We calculated the mean nearest-neighbour distance and band gap of 13 crystals of four elements with vdW-DF2 as implemented in VASP, and the values are collected in the table. The mean atomic mass column was determined from the composition alone and did not depend on the calculations.

| crystal | structure | mean nearest-neighbour distance (Å) | mean atomic mass (u) | band gap (eV) |
|---|---|---|---|---|
| Mg3ZnSe2S2 | Cmm2 | 2.50 | 45.04 | 2.07 |
| MgZnC2N4 | P2/m | 1.48 | 21.22 | 1.88 |
| Sr2ScNbO6 | Fm-3m | 2.21 | 40.91 | 2.72 |
| ZrHf3Al2C2 | P3m1 | 2.49 | 88.09 | 0.00 |
| Cs2Rb2Br2O | I4/mmm | 3.02 | 87.51 | 0.00 |
| ZrTa3Al2C2 | P3m1 | 2.41 | 89.01 | 0.00 |
| Mg3ZnSe2S2 | Pm | 2.49 | 45.04 | 1.93 |
| Sr2LaNbO6 | Fm-3m | 2.27 | 50.30 | 3.07 |
| Rb2Li2Br2O | I4/mmm | 2.68 | 51.52 | 1.74 |
| Rb2K2Br2O | I4/mmm | 2.94 | 60.71 | 0.49 |
| ZrNb3Al2C2 | P3m1 | 2.41 | 55.99 | 0.00 |
| Ti6Co2NiW3 | Cmmm | 2.69 | 84.61 | 0.00 |
| Mg3ZnC4N8 | R-3m | 1.48 | 18.65 | 2.27 |

- The mean band gap was 0.00 eV among the 3 crystals that contain zirconium and 1.62 eV among those that did not.
- In most cases, a higher mean atomic mass was accompanied by a smaller band gap.
- The trend was broken by Sr2LaNbO6 and MgZnC2N4: although the mean atomic mass was higher for Sr2LaNbO6 (50.30 u) than for MgZnC2N4 (21.22 u), the band gap of Sr2LaNbO6 was larger, at 3.07 eV against 1.88 eV.